Band gap, lattice parameter c, lattice parameter b and volume per atom across crystals of space group P1

Here we give calculated band gap, lattice parameter c, lattice parameter b and volume per atom for 8 crystals of space group P1. All values come from PBE+D3 runs in SIESTA.

```
crystal       band gap (eV)  c (Å)   b (Å)  volume per atom (Å³)
AlInP6O18               4.6   8.20  7.3422                  12.4
Zn4Si2GeSnN8            1.9   6.50  5.4633                  11.6
Mg2Zn4CdSnO8            1.1   6.66  6.6287                  13.5
Si3GeAs4O2              0.7   6.20  6.1161                  20.4
Si2SnS3O3               1.7   6.22  5.7417                  19.0
Si2SnS5O                1.5   6.78  6.0342                  22.3
Si2SnS2O4               1.6   5.90  5.8344                  17.5
SiGe3As4O2              0.5   6.32  6.2237                  21.2
```

On the whole, entries whose volume per atom is larger show a smaller band gap. Si2SnS3O3 runs against this trend: its volume per atom is larger than that of Mg2Zn4CdSnO8 (19.0 Å³ against 13.5 Å³), yet its band gap, at 1.7 eV, is larger than the 1.1 eV of Mg2Zn4CdSnO8. Here too the tendency fails, for Si2SnS5O and Si3GeAs4O2. Si2SnS5O has the larger volume per atom (22.3 Å³ against 20.4 Å³), and still its band gap is larger (1.5 eV against 0.7 eV for Si3GeAs4O2).